Results for crystals that contain indium: minimum direct gaps

For 17 crystals that contain indium, the minimum direct gaps were calculated with HSE03, using VASP 6.6.1, and are collected in the table below. These calculations use structures that had already been relaxed with PBE. Of the listed quantities, the mean atomic mass is the one that does not depend on the calculations, since the formula determines it.

| crystal | structure | minimum direct gap (eV) | mean atomic mass (u) |
|---|---|---|---|
| Rb3InO2 | R-3c | 0.576 | 67.2 |
| Ga5InAs6 | Cm | 0.557 | 76.1 |
| InAlSb2 | P3m1 | 0.715 | 96.3 |
| ScInN2 | P4/nmm | 1.498 | 46.9 |
| InN | zinc blende | 0.234 | 64.4 |
| Ga2InAs2P | P3m1 | 0.388 | 72.5 |
| ScInSi2O7 | C2 | 4.961 | 29.8 |
| ScInO3 | R3c | 3.971 | 41.6 |
| Cs2LiInCl6 | Fm-3m | 3.876 | 60.0 |
| In2CuAgS4 | I-4 | 0.964 | 66.2 |
| InCuTe2 | I-42d | 0.604 | 108.4 |
| InCuO2 | Pna2_1 | 1.355 | 52.6 |
| Y3AlIn2N6 | P4mm | 1.217 | 50.6 |
| ScInO3 | R-3c | 3.125 | 41.6 |
| AlIn3Sb2P2 | Amm2 | 0.376 | 84.6 |
| AlGaInAs3 | P3m1 | 0.619 | 72.7 |
| Al3In2P5 | R3m | 2.271 | 46.5 |

The mean atomic mass mostly runs against the minimum direct gap: crystals with a larger minimum direct gap generally show a lower mean atomic mass. The trend does not hold for InAlSb2 and InN. Although InAlSb2 has the larger minimum direct gap, 0.715 eV compared with 0.234 eV, its mean atomic mass of 96.3 u is higher than that of InN, 64.4 u.

No crystal in the table has a minimum direct gap above that of ScInSi2O7, which is 4.961 eV, and none has one below that of InN, which is 0.234 eV. A mean minimum direct gap of 3.389 eV is found for the 4 crystals that contain scandium, against 1.058 eV for the remaining ones.